Films that contain tellurium and their calculated surface energy and electron affinity

The table below lists the surface energy and electron affinity of 7 films that contain tellurium. All values were calculated with r2SCAN in VASP.

```json
[
  {"crystal": "K2Te(111)", "crystal structure": "antifluorite", "film": "19.0 Å", "surface energy (J/m²)": 0.16, "electron affinity (eV)": 1.11},
  {"crystal": "ZnTe(10-10)", "crystal structure": "P6_3mc", "film": "3.7 Å", "surface energy (J/m²)": 0.26, "electron affinity (eV)": 3.27},
  {"crystal": "MgCd4Te4S(010)", "crystal structure": "Cm", "film": "4.6 Å", "surface energy (J/m²)": 0.26, "electron affinity (eV)": 3.28},
  {"crystal": "CdPb4Te5(110)", "crystal structure": "I4/m", "film": "7.1 Å", "surface energy (J/m²)": 0.26, "electron affinity (eV)": 3.35},
  {"crystal": "HgCdTe2(110)", "crystal structure": "Pmc2_1", "film": "4.0 Å", "surface energy (J/m²)": 0.17, "electron affinity (eV)": 3.79},
  {"crystal": "Sn2Te5(010)", "crystal structure": "C2/m", "film": "8.6 Å", "surface energy (J/m²)": 0.30, "electron affinity (eV)": 4.08},
  {"crystal": "Ag2Te(001)", "crystal structure": "P2_1/c", "film": "11.4 Å", "surface energy (J/m²)": 0.42, "electron affinity (eV)": 4.16}
]
```

The surface energy spans from 0.16 J/m² for K2Te(111) to 0.42 J/m² for Ag2Te(001). As a rule, where the electron affinity is larger, the surface energy is higher too. HgCdTe2(110) and ZnTe(10-10) go against this tendency: HgCdTe2(110) has the larger electron affinity (3.79 eV against 3.27 eV), yet its surface energy is lower, 0.17 J/m² against 0.26 J/m².